Below are 7 films with (110) faces that contain tin. Their mean nearest-neighbour distance and work function come from PBEsol calculations run in VASP.

```
crystal            crystal structure                     film  mean nearest-neighbour distance (Å)  work function (eV)
Li2SnPb(110)                 Heusler                    5.0 Å                                 2.95                3.33
Ti3Sn2Sb2(110)                  C2/m                    8.0 Å                                 2.74                4.10
LiCdPtSn(110)                  F-43m                    6.9 Å                                 2.78                4.25
PdSn4(110)                         –   8 Å, Sn at the surface                                 2.69                4.27
MnCoSn2(110)                 Heusler                    6.7 Å                                 2.68                4.31
Al3Ga5Au5Sn2(110)                  –  11 Å, Sn at the surface                                 2.58                4.37
Ni3Sn2Sb2(110)                  C2/m                   11.4 Å                                 2.52                4.50
```

The work function and the mean nearest-neighbour distance tend to run against each other. A larger work function usually comes with a smaller mean nearest-neighbour distance. One case against the tendency: LiCdPtSn(110) has a work function of 4.25 eV and Ti3Sn2Sb2(110) one of 4.10 eV, but the mean nearest-neighbour distance of LiCdPtSn(110) (2.78 Å) is larger than that of Ti3Sn2Sb2(110) (2.74 Å). The largest work function in the set belongs to Ni3Sn2Sb2(110) at 4.50 eV, the smallest to Li2SnPb(110) at 3.33 eV.